Calculated effective hole mass, band gap, volume per atom and density of crystals that contain sulfur

For 14 crystals that contain sulfur, the effective hole mass, band gap, volume per atom and density were calculated with r2SCAN, using VASP. The results are gathered in the table below. The calculations describe each crystal as if it existed, but they do not show that it can be made, and some of these crystals exist only on paper.

```
crystal	structure	hole mass (mₑ)	band gap (eV)	volume per atom (Å³)	density (g/cm³)
Mg2PbS3O12	P6_3/m	2.54	4.84	12.8	3.9
CaMg2S3	P-3m1	0.55	3.27	19.3	2.6
ZnS	P3m1	0.42	2.73	19.5	4.1
Mg5TeS4	I4/m	0.88	2.72	19.3	3.2
Zn5SeS4	I-4m2	0.42	2.44	20.2	4.4
Zn8Se3S5	P3m1	0.46	2.03	20.7	4.6
Mg5HgSe2S4	P3m1	0.53	1.65	24.3	3.5
In2CdS4	Ama2	0.62	1.48	26.2	4.3
Mg2Cd6Se5S3	Cm	0.42	1.48	26.9	4.7
CeSO	half-Heusler	1.24	1.29	18.7	5.6
Ag4SeSO8	F222	1.44	1.11	14.2	5.6
ZnCr2S4	spinel	1.97	0.92	17.8	4.0
Cd10Te3Se5S2	Pm	0.26	0.73	30.0	5.4
HfSnS4	Pc	0.62	0.70	20.9	5.6
```

The effective hole mass and the volume per atom tend to move in opposite directions: where the effective hole mass is larger, the volume per atom is mostly smaller. We should not read too much into this tendency. For In2CdS4 the effective hole mass is 0.62 mₑ and for ZnS it is 0.42 mₑ, so In2CdS4 has the larger effective hole mass. Its volume per atom, however, is larger, at 26.2 Å³ against 19.5 Å³.

Among the crystals, 3 contain oxygen. Their mean effective hole mass is 1.74 mₑ, against 0.65 mₑ for the other crystals. Among the crystals in the table, Mg2PbS3O12 has the largest effective hole mass (2.54 mₑ), and Cd10Te3Se5S2 has the smallest effective hole mass (0.26 mₑ).